Using PBE in VASP, the lattice parameter a and lattice parameter b were calculated for 15 crystals of space group P2/m that contain carbon, and the results are tabulated below.

```
crystal,a (Å),b (Å)
ZrTi2VC2N2,5.33,3.080
ZrTaC2,5.62,3.241
GaAgB4C4,4.73,2.778
TiTa2NbC4,5.45,3.146
Si3C,5.85,3.408
CaAl2C2,4.23,3.193
CaIn2C2,4.09,3.545
Ta5NbV2C8,6.24,3.132
TiTaNb2C4,5.44,3.144
Li3CuB4C4,4.77,2.763
HfTaC2,5.58,3.221
Zr3Ti3V2C4N4,5.40,3.122
HfTi2MoC4,5.40,3.122
CaGa2C2,4.23,3.279
Ti8Al4CN3,5.22,3.014
```

The largest lattice parameter b belongs to CaIn2C2 and the smallest lattice parameter b to Li3CuB4C4. No clear link between the lattice parameter a and the lattice parameter b appears in these data.